For 12 crystals of space group P3m1, density of states near the Fermi level, Fermi velocity and mean nearest-neighbour distance were calculated with PBE in GPAW, and the table gives the results. Unlike the other columns, mean atomic mass is taken from the formula, not calculated.

| crystal | DOS within 0.2 eV of the Fermi level (states/eV per atom) | mean Fermi velocity (×10⁵ m/s) | mean nearest-neighbour distance (Å) | mean atomic mass (u) |
|---|---|---|---|---|
| NbAlC2 | 0.16 | 4.15 | 2.0624 | 36.0 |
| Cd2SbCl | 0.20 | 4.21 | 2.7934 | 95.5 |
| Hg2PBr | 0.28 | 5.95 | 2.7357 | 128.0 |
| Al2CuAg | 0.28 | 8.58 | 2.6680 | 56.3 |
| InCuAuPd | 0.34 | 8.04 | 2.6605 | 120.4 |
| AlPtIr | 0.37 | 7.02 | 2.5520 | 138.1 |
| Al2CuIr | 0.41 | 6.43 | 2.5417 | 77.4 |
| In2CuSn | 0.46 | 9.52 | 2.8776 | 103.0 |
| TaWGe | 0.58 | 4.50 | 2.6751 | 145.8 |
| NbVSi | 0.64 | 4.19 | 2.4903 | 57.3 |
| TiNbCN | 0.75 | 2.39 | 2.2090 | 41.7 |
| CoRh | 1.37 | 2.81 | 2.5310 | 80.9 |

Where the mean nearest-neighbour distance is larger, the mean atomic mass is mostly higher too. The tendency fails for Cd2SbCl and AlPtIr: mean nearest-neighbour distance 2.7934 Å against 2.5520 Å, mean atomic mass 95.5 u against 138.1 u. The crystal with the larger mean nearest-neighbour distance, Cd2SbCl, has the lower mean atomic mass. Al2CuAg and InCuAuPd match in mean nearest-neighbour distance (2.6680 Å against 2.6605 Å) but not in mean atomic mass (56.3 u against 120.4 u).